The table lists the volume per atom and density of 9 crystals that contain oxygen, calculated with SevenNet-l3i5 in SevenNet. The mean atomic mass was not a calculated result but followed from the formula.

<table>
<tr><th>crystal</th><th>structure</th><th>mean atomic mass (u)</th><th>volume per atom (Å³)</th><th>density (g/cm³)</th></tr>
<tr><td>BaSrHf2O6</td><td>Cmmm</td><td>67.79</td><td>14.49</td><td>7.770</td></tr>
<tr><td>Hf3SnO8</td><td>Pmm2</td><td>65.18</td><td>11.51</td><td>9.400</td></tr>
<tr><td>Ba2HfCrO6</td><td>P4/mmm</td><td>60.11</td><td>13.89</td><td>7.186</td></tr>
<tr><td>W3SeO12</td><td>R-3</td><td>51.40</td><td>12.60</td><td>6.775</td></tr>
<tr><td>Ba4Ti3O10</td><td>Cmce</td><td>50.17</td><td>14.39</td><td>5.789</td></tr>
<tr><td>AlIn3Cu4O8</td><td>C2/m</td><td>47.10</td><td>13.18</td><td>5.932</td></tr>
<tr><td>ZrHfSi2O8</td><td>Cmmm</td><td>37.82</td><td>10.50</td><td>5.984</td></tr>
<tr><td>NbAlO4</td><td>I4_1/a</td><td>30.65</td><td>10.02</td><td>5.079</td></tr>
<tr><td>Na6CO</td><td>P-6m2</td><td>20.74</td><td>17.73</td><td>1.942</td></tr>
</table>

A higher density tended to go with a higher mean atomic mass. ZrHfSi2O8 and Ba4Ti3O10 went against this. ZrHfSi2O8 had the higher density, 5.984 g/cm³ against 5.789 g/cm³, but its mean atomic mass, 37.82 u, was lower than the 50.17 u of Ba4Ti3O10.

The lower density of Ba4Ti3O10 came from the room its atoms occupied: 14.39 Å³ per atom, compared with 10.50 Å³ for ZrHfSi2O8. This outweighed their greater mass. At the top of the range in density stood Hf3SnO8 with 9.400 g/cm³, and at the bottom Na6CO with 1.942 g/cm³.